# Calculated degree of spin polarisation near the Fermi level and density of states near the Fermi level of crystals that contain manganese

The table below gives the degree of spin polarisation near the Fermi level and density of states near the Fermi level of 8 crystals that contain manganese, as calculated with SCAN in VASP. These calculations start from structures that had been relaxed with PBEsol. The mean atomic mass given in the table is determined by the composition alone and does not derive from the calculations.

```
crystal	structure	degree of spin polarisation (%)	mean atomic mass (u)	DOS within 0.2 eV of the Fermi level (states/eV per atom)
TiMnSi2Pb2	C2/m	20.19	95.56	0.52
MnAuP	P-62m	21.77	94.29	0.58
HfMnSi2Pb2	C2/m	24.22	117.33	0.50
BaMn2Sb2	I4/mmm	39.05	98.15	0.70
NbMnSi	P-62m	39.13	58.64	0.86
MnFeCo3Ni3	P4mm	53.57	57.96	0.65
La2MnSiO6	P4/mmm	58.76	45.68	0.26
K2MnAgF6	Fm-3m	100.00	35.50	0.19
```

Taken as a whole, the table shows a lower degree of spin polarisation near the Fermi level for crystals whose mean atomic mass is higher. Compare HfMnSi2Pb2 and TiMnSi2Pb2: the mean atomic mass is higher for HfMnSi2Pb2 (117.33 u against 95.56 u), whereas the degree of spin polarisation near the Fermi level of HfMnSi2Pb2 is higher (24.22 % against 20.19 %). This does not follow the tendency. Of the crystals in the table, K2MnAgF6 has the highest degree of spin polarisation near the Fermi level, at 100.00 %, and TiMnSi2Pb2 the lowest, at 20.19 %.